The table lists 8 crystals of space group Pmm2 together with their mean nearest-neighbour distance and formation energy, as calculated with PBEsol in the unnamed plane-wave code.

```
crystal     mean nearest-neighbour distance (Å)  formation energy (eV/atom)
Zr3In2Ag3                                2.9520                     -0.0800
AgIrW2                                   2.7526                      0.2118
ZrHf2TiSi4                               2.6515                     -0.5692
ZrHf2WSi4                                2.6213                     -0.3956
CdHgSeS                                  2.5626                     -0.3963
Hf3Ta5N8                                 2.1934                     -1.4681
SrCaHfTiO6                               2.0301                     -3.2756
Ta2NbPO10                                1.8022                     -2.4001
```

AgIrW2 comes out on top for formation energy with 0.2118 eV/atom, while SrCaHfTiO6 sits at the bottom with -3.2756 eV/atom. Where the mean nearest-neighbour distance is larger, the formation energy is usually higher too.

The trend does not hold for Zr3In2Ag3 compared with AgIrW2. With 2.9520 Å against 2.7526 Å, Zr3In2Ag3 has the larger mean nearest-neighbour distance, but its formation energy of -0.0800 eV/atom is lower than that of AgIrW2, which is 0.2118 eV/atom. The mean formation energy is -0.3483 eV/atom among the 3 crystals that contain zirconium and -1.4657 eV/atom among those that don't.